Exercise: elastic constant C12 and elastic constant C11 for a set of crystals of space group P3m1 that contain nitrogen

Consider the following 14 crystals of space group P3m1 that contain nitrogen. Their elastic constant C12 and elastic constant C11 were calculated using UPET at the PET-OMAD-S level, and the results are given in the table. The mean atomic mass listed here is fixed by the formula and is not part of the computed data.

| crystal | C12 (GPa) | mean atomic mass (u) | C11 (GPa) |
|---|---|---|---|
| Al4Ga2P5N | 68 | 35 | 135.7 |
| InBPN | 73 | 43 | 229.3 |
| GaIn2As2N | 96 | 77 | 37.5 |
| AlGa3PN3 | 108 | 39 | 229.4 |
| YAl3Ga2N6 | 109 | 33 | 285.7 |
| ZnSiN2 | 124 | 30 | 320.3 |
| Zr3Hf2TiN6 | 137 | 64 | 425.3 |
| Zr2MoC2N | 154 | 53 | 442.1 |
| TiTaNbN3 | 155 | 61 | 453.4 |
| HfTiTaN3 | 164 | 75 | 445.1 |
| AlW2N3 | 195 | 73 | 316.9 |
| AlWN2 | 205 | 60 | 357.7 |
| HfV5CN5 | 205 | 43 | 475.9 |
| NbVN2 | 205 | 43 | 250.0 |

Crystals with a higher elastic constant C11 tend, on the whole, to have a higher elastic constant C12 as well. Compare Zr3Hf2TiN6 with NbVN2: Zr3Hf2TiN6 has the higher elastic constant C11, 425.3 GPa as against 250.0 GPa, and yet its elastic constant C12 (137 GPa) is lower than that of NbVN2 (205 GPa). A further case runs against the trend. For TiTaNbN3 the elastic constant C11 is 453.4 GPa and for AlWN2 it is 357.7 GPa, so TiTaNbN3 has the higher elastic constant C11. Even so, the elastic constant C12 of TiTaNbN3, 155 GPa, is lower than the 205 GPa of AlWN2. If we group together the 3 crystals that contain phosphorus, their elastic constants C12 average 83 GPa. The other crystals average 159 GPa.